### Films with (110) faces: ionisation energy, band gap and mean nearest-neighbour distance

Below are ionisation energy, band gap and mean nearest-neighbour distance for 8 films with (110) faces. The values come from PBE calculations run in VASP 6.6.1.

| crystal | crystal structure | film | ionisation energy (eV) | band gap (eV) | mean nearest-neighbour distance (Å) |
|---|---|---|---|---|---|
| GdVO4(110) | I4_1/amd | 5.1 Å | 7.41 | 2.939 | 1.82 |
| CsRbPtCl6(110) | F-43m | 11.0 Å | 6.76 | 1.907 | 2.61 |
| Y2Si2O7(110) | – | 11 Å, O at the surface | 6.31 | 4.212 | 1.75 |
| BP(110) | zinc blende | 6.4 Å | 5.77 | 0.643 | 1.92 |
| Na2Ag4Te3(110) | – | 8 Å, Ag at the surface | 5.25 | 0.315 | 2.91 |
| SiSnC2(110) | I-42d | 10.1 Å | 5.12 | 0.536 | 1.94 |
| Na2Se(110) | antifluorite | 19.4 Å | 4.62 | 1.914 | 2.93 |
| Ba2AgSb(110) | Heusler | 11.8 Å | 2.92 | 0.221 | 3.53 |

Y2Si2O7(110) has the largest band gap in the table, 4.212 eV. Ba2AgSb(110) has the smallest, 0.221 eV. Mostly, the band gap is smaller in crystals whose mean nearest-neighbour distance is larger. Na2Se(110) and SiSnC2(110) go against this. Na2Se(110) has the larger mean nearest-neighbour distance (2.93 Å against 1.94 Å), yet its band gap is larger: 1.914 eV against 0.536 eV. The mean nearest-neighbour distance of Na2Ag4Te3(110) (2.91 Å) hardly differs from that of Na2Se(110) (2.93 Å). Their band gap, at 0.315 eV and 1.914 eV, differs a good deal.